In the table that follows, 14 crystals that contain mercury are listed together with their mean nearest-neighbour distance and elastic constant C33. These values were not measured but calculated, with PBEsol in the unnamed plane-wave code.

| crystal | mean nearest-neighbour distance (Å) | C33 (GPa) |
|---|---|---|
| BaHgSe2 (R-3m) | 2.6277 | 56 |
| MgHg2Te3 (P3m1) | 2.8036 | 62 |
| HgCdTe2 (R3m) | 2.8130 | 68 |
| Cd3Hg2Te5 (R3m) | 2.8123 | 68 |
| Hg2SeS (P3m1) | 2.5728 | 88 |
| Zn2HgTe2Se (P3m1) | 2.5657 | 89 |
| MgHg3S4 (P3m1) | 2.5095 | 90 |
| Hg4SeS3 (P3m1) | 2.5570 | 90 |
| Zn5Hg2Te6S (R3m) | 2.6025 | 93 |
| ThHg2 (P6_3/mmc) | 2.9651 | 105 |
| Cu2HgSiS4 (I-42m) | 2.2333 | 105 |
| Zn2Hg2SeS3 (P3m1) | 2.4234 | 119 |
| Hg3BN3 (P4/mmm) | 1.9510 | 138 |
| HgCN2 (R-3m) | 1.5295 | 209 |

The values of the mean nearest-neighbour distance spanned the range between HgCN2, with 1.5295 Å, and ThHg2, with 2.9651 Å. Where the mean nearest-neighbour distance was larger, the elastic constant C33 was mostly lower. An exception was found in ThHg2 and Hg2SeS. Although the mean nearest-neighbour distance was larger for ThHg2 (2.9651 Å) than for Hg2SeS (2.5728 Å), the elastic constant C33 of ThHg2 was higher: 105 GPa against 88 GPa.